The table below lists the band gap, volume per atom and formation energy of 9 crystals of 5 elements, all calculated with PBE in VASP.

| crystal | structure | band gap (eV) | volume per atom (Å³) | formation energy (eV/atom) |
|---|---|---|---|---|
| Al3GaIn4Sb4As4 | R3m | 0.00 | 29.85 | −0.22 |
| Al4In4Sb3AsP4 | R3m | 0.19 | 27.37 | −0.26 |
| AlGaIn4As5P | Cm | 0.00 | 27.00 | −0.28 |
| Al3Ga3Sb3As2P | P31c | 0.17 | 26.12 | −0.27 |
| AlInB6Sb4P4 | Cm | 0.00 | 17.59 | 0.17 |
| BaSrHfSnO6 | F-43m | 3.74 | 14.33 | −2.79 |
| NaLaHfSnO6 | F-43m | 2.89 | 13.66 | −2.62 |
| NaSrLaTeO6 | F-43m | 3.01 | 13.60 | −2.18 |
| SrHfTiPbO6 | I-4 | 2.56 | 13.18 | −2.86 |

Crystals with a higher formation energy tend to have a larger volume per atom as well, though not in every case. Not every crystal fits. AlInB6Sb4P4 has a formation energy of 0.17 eV/atom and Al4In4Sb3AsP4 one of −0.26 eV/atom, so the formation energy of AlInB6Sb4P4 is higher. Yet the volume per atom of AlInB6Sb4P4 is smaller: 17.59 Å³ against 27.37 Å³. A further case involves NaSrLaTeO6 and BaSrHfSnO6: although NaSrLaTeO6 has the higher formation energy, −2.18 eV/atom to the −2.79 eV/atom of BaSrHfSnO6, the volume per atom of NaSrLaTeO6 is smaller, 13.60 Å³ against 14.33 Å³.